Calculations with PBEsol in SIESTA provided the band gap, electron affinity and ionisation energy of 11 films with (100) faces that contain oxygen, which are listed in the table below.

```
crystal          crystal structure                     film  band gap (eV)  electron affinity (eV)  ionisation energy (eV)
SiO2(100)                   rutile                    4.2 Å          4.489                     4.4                     8.8
SiGeO4(100)                P-42_1m                    4.3 Å          3.136                     5.4                     8.6
MgTa2O6(100)              P4_2/mnm                    7.1 Å          3.080                     4.8                     7.9
ZrO2(100)                 P4_2/mnm                    9.8 Å          3.838                     3.6                     7.4
TiO2(100)                     C2/m                   17.5 Å          2.745                     4.7                     7.4
Al3GaO6(100)                     –  12 Å, Ga at the surface          3.661                     3.6                     7.2
Al2O3(100)                       –  12 Å, Al at the surface          4.353                     2.7                     7.1
Nb2SeCO2(100)                 P2_1                   16.3 Å          0.615                     5.9                     6.5
Hf2Ti2SeO7(100)                  –  12 Å, Se at the surface          1.263                     4.7                     6.0
Hf3Ti2O10(100)                   –   9 Å, Ti at the surface          1.480                     4.3                     5.7
CsCuO(100)                    Cmcm                   11.8 Å          1.060                     1.0                     2.1
```

A crystal with a larger band gap usually also has a higher ionisation energy, with some exceptions. The comparison of Al2O3(100) with MgTa2O6(100) departs from the trend: the band gap is 4.353 eV for Al2O3(100) and 3.080 eV for MgTa2O6(100), but the ionisation energy is 7.1 eV and 7.9 eV, so Al2O3(100) has the lower value. The band gap ranges from 0.615 eV for Nb2SeCO2(100) to 4.489 eV for SiO2(100). A mean band gap of 1.829 eV is found for the 3 crystals that contain titanium, compared with 3.029 eV for the rest.